**Molybdenum-doped crystals: calculated distance to the site's neighbours, substitution energy and change in volume per atom**

The following table summarises the distance to the site's neighbours, substitution energy and change in volume per atom obtained so far for 10 molybdenum-doped crystals. Every value comes from a calculation with SevenNet-0, run in SevenNet 0.13.0.

```
crystal   crystal structure                      defect  mean distance to neighbours (Å)  substitution energy (eV)  change in volume (%)
Hf2CN                  C2/m  Mo-doped, cell of 32 atoms                            2.303                       3.2                 −0.73
HfTi2CN2               Imm2  Mo-doped, cell of 30 atoms                            2.196                       2.6                  0.08
Hf2Al4C5               R-3m  Mo-doped, cell of 33 atoms                            2.322                       2.5                 −0.92
ZrHfCN                 P3m1  Mo-doped, cell of 36 atoms                            2.265                       2.4                 −0.97
GaP             zinc blende  Mo-doped, cell of 32 atoms                            2.313                       1.4                 −0.34
TiCo3            Cu3Au type  Mo-doped, cell of 32 atoms                            2.527                       1.1                 −0.10
Nb3CN2                P-6m2  Mo-doped, cell of 24 atoms                            2.252                       0.9                 −0.74
NbCr2           cubic Laves  Mo-doped, cell of 24 atoms                            2.550                       0.1                  1.26
V                       bcc  Mo-doped, cell of 32 atoms                            2.632                      −0.4                  0.50
WSi2                 I4/mmm  Mo-doped, cell of 27 atoms                            2.635                      −0.5                 −0.08
```

There is a general tendency for the substitution energy to be lower where the distance to the site's neighbours is larger, even if not every crystal follows it. The comparison between Mo-doped Hf2Al4C5 and Mo-doped Nb3CN2 runs the other way. Although the distance to the site's neighbours of Mo-doped Hf2Al4C5 is larger, at 2.322 Å against 2.252 Å, its substitution energy is higher, at 2.5 eV against 0.9 eV. On average, the substitution energy is 2.7 eV among the 4 crystals that contain hafnium, compared with 0.4 eV among the rest of the table. Although the distance to the site's neighbours of Mo-doped ZrHfCN (2.265 Å) is very close to that of Mo-doped Nb3CN2 (2.252 Å), the two differ clearly in substitution energy, with 2.4 eV against 0.9 eV.

The defects are neutral, and their energies refer to atoms exchanged with the pure elements.